Calculated distance to the site's neighbours, density of states near the Fermi level and change in volume per atom for point defects in crystals that contain gold

Below are 7 point defects in crystals that contain gold. For each, the distance to the site's neighbours, density of states near the Fermi level and change in volume per atom were calculated with PBEsol, using Quantum ESPRESSO.

| crystal | crystal structure | defect | mean distance to neighbours (Å) | DOS within 0.4 eV of the Fermi level (states/eV per atom) | change in volume (%) |
|---|---|---|---|---|---|
| In2Ag9Au | P4/mmm | 11.1% Pt | 2.8822 | 0.32 | -1.433 |
| AuPt3 | Cu3Au type | Cu-doped, cell of 32 atoms | 2.7382 | 1.06 | -1.003 |
| Al2Au | antifluorite | Pt-doped, cell of 24 atoms | 2.5418 | 0.32 | -0.613 |
| TiAu2 | I4/mmm | 11.1% Zr, −0.8% biaxial strain in the (001) plane | 2.8215 | 0.61 | 0.824 |
| Ti3Au | Pm-3n | 8.33% Hf | 2.9703 | 1.07 | 1.966 |
| Au | fcc | 6.25% Ca | 2.9262 | 0.30 | 2.291 |
| Mg2Au3 | P-3m1 | 25% Pb | 3.1328 | 0.33 | 3.588 |

The distance to the site's neighbours and the change in volume per atom tend to rise together. Where the distance to the site's neighbours is larger, the change in volume per atom is mostly larger too. Not every pair follows this. In2Ag9Au with 11.1% Pt has a distance to the site's neighbours of 2.8822 Å, and Pt-doped Al2Au one of 2.5418 Å. The change in volume per atom of In2Ag9Au with 11.1% Pt is smaller, however, at -1.433 % compared with -0.613 %. Of all entries, Mg2Au3 with 25% Pb has the largest distance to the site's neighbours (3.1328 Å). At the other end stands Pt-doped Al2Au, with 2.5418 Å.